# Table of band gaps for crystals that contain gallium

I ran LDA calculations in Quantum ESPRESSO for 11 crystals that contain gallium and collected their band gaps in the table below. All structures used here had already been relaxed with PBEsol. Mean atomic mass is fixed by the formula, so it is not a result of these calculations.

| crystal | structure | band gap (eV) | mean atomic mass (u) |
|---|---|---|---|
| GaAlN2 | R-3m | 2.17 | 31 |
| Ga3AlN4 | Pm-3m | 0.70 | 37 |
| Al2Ga2InN5 | Cm | 1.68 | 38 |
| MgGaInO4 | R3m | 2.06 | 39 |
| GaInO3 | C2/m | 1.59 | 47 |
| GaCu3N | Pm-3m | 0.00 | 55 |
| Li2AlGaTe4 | I-4 | 1.61 | 78 |
| AlGaIn2Se6 | P-6m2 | 0.00 | 80 |
| GaInAs2 | R3m | 0.00 | 84 |
| GaInSb2 | P3m1 | 0.00 | 107 |
| Ga2Pt | antifluorite | 0.00 | 112 |

I see a tendency for the mean atomic mass to run against the band gap: where the band gap is larger, the mean atomic mass is mostly lower. I find that MgGaInO4 and Ga3AlN4 break the tendency. MgGaInO4 has the larger band gap (2.06 eV to 0.70 eV), while its mean atomic mass, 39 u, is higher than that of Ga3AlN4, 37 u.

Band gaps calculated with LDA are usually smaller than measured ones.